# Computed formation energy, density and mean nearest-neighbour distance of crystals that contain nitrogen

For this part of the report, 14 crystals that contain nitrogen were calculated with r2SCAN in the unnamed code, and their formation energy, density and mean nearest-neighbour distance are given in the table. Unlike the other columns, the mean atomic mass did not come from the calculations, since it follows from the formula alone.

| crystal | structure | formation energy (eV/atom) | mean atomic mass (u) | density (g/cm³) | mean nearest-neighbour distance (Å) |
|---|---|---|---|---|---|
| ZnAlNO | Pmc2_1 | -1.69 | 31 | 4.6 | 1.863 |
| AlCdNO | Pmc2_1 | -1.48 | 42 | 5.5 | 1.921 |
| HfNbV2N4 | P4/mmm | -1.37 | 54 | 8.6 | 2.156 |
| TaNb2N3 | P-62m | -1.34 | 68 | 10.4 | 2.219 |
| Zn2GaNO2 | Cmc2_1 | -1.29 | 41 | 5.8 | 1.919 |
| Sc4In3N7 | C2/m | -1.19 | 44 | 6.2 | 2.238 |
| TaNb3P2N2 | Pm | -1.05 | 69 | 8.4 | 2.199 |
| TiWN | I4_1md | -0.84 | 82 | 11.4 | 2.092 |
| ScGaInN3 | C2/c | -0.69 | 45 | 6.7 | 2.165 |
| Mg4SiSn3N8 | R3m | -0.50 | 37 | 4.7 | 1.936 |
| Ga3InAsPN2 | Cm | -0.28 | 57 | 5.6 | 2.097 |
| Ge3N4 | P6_3/m | -0.16 | 39 | 5.3 | 1.834 |
| WN | WC type | -0.16 | 99 | 16.1 | 2.191 |
| ZnN | zinc blende | 0.53 | 40 | 5.7 | 1.959 |

I found that a higher density usually went together with a higher mean atomic mass. The trend was broken by Sc4In3N7 and Ga3InAsPN2: although the density of Sc4In3N7 (6.2 g/cm³) was higher than that of Ga3InAsPN2 (5.6 g/cm³), its mean atomic mass (44 u) was lower than that of Ga3InAsPN2 (57 u). The volume per atom explained why Ga3InAsPN2 was less dense than Sc4In3N7 despite its heavier atoms: it was 16.943 Å³ for Ga3InAsPN2 against 11.923 Å³ for Sc4In3N7. WN came out with the highest density, 16.1 g/cm³, and ZnAlNO with the lowest density, 4.6 g/cm³.